### A table of density and lattice parameter a for crystals with the Heusler structure

Using UPET with PET-OMat-S, the density and lattice parameter a were calculated for 10 crystals with the Heusler structure, and the table below gives the values. The mean atomic mass in the table is not a result of the calculations but follows from the formula.

| crystal | density (g/cm³) | a (Å) | mean atomic mass (u) |
|---|---|---|---|
| TiNi2Ag | 8.3 | 6.01 | 68 |
| LiTa2Mo | 11.8 | 6.40 | 116 |
| TiZnNi2 | 7.6 | 5.87 | 58 |
| LiAl2Pd | 4.9 | 6.10 | 42 |
| MnAg2Si | 7.6 | 6.38 | 75 |
| MnAlRu2 | 8.9 | 4.21 | 71 |
| ScTaFe2 | 9.7 | 6.13 | 84 |
| Ti2NiIr | 10.0 | 6.13 | 87 |
| MnCo2Sn | 9.0 | 5.99 | 73 |
| MgInPd2 | 8.5 | 6.49 | 88 |

- Where the mean atomic mass is higher, the lattice parameter a is mostly larger too.
- An exception to the tendency is found in MnAlRu2 and LiAl2Pd, where the mean atomic mass is higher for MnAlRu2 (71 u versus 42 u) while the lattice parameter a of MnAlRu2 is smaller (4.21 Å versus 6.10 Å).
- Averaged over the 3 crystals that contain manganese, the lattice parameter a is 5.53 Å. For the remaining crystals the mean is 6.16 Å.